Comparing crystals that contain hafnium by effective electron mass and band gap

This page gives calculated effective electron mass and band gap for 6 crystals that contain hafnium. The calculations were done in GPAW 26.7.0 at the rSCAN level. Before these calculations, all structures were relaxed with PBE. Keep in mind that the mean atomic mass is worked out from the formula alone.

```
crystal          mean atomic mass (u)  electron mass (mₑ)  band gap (eV)
KScHfSnO6 (Pm)                     48                0.48            3.1
HfGeO4 (Pmmm)                      53                0.27            1.5
HfGeO4 (Cmmm)                      53                0.34            2.0
HfGeO4 (P-4m2)                     53                0.27            1.3
ZrHf3O8 (C222)                     63                0.66            4.8
ZrHf3O8 (P-43m)                    63                1.08            4.8
```

There is a rough trend that the band gap is larger where the effective electron mass is larger. If we split the table, the 3 crystals that contain germanium average 0.29 mₑ in effective electron mass, and the remaining ones 0.74 mₑ.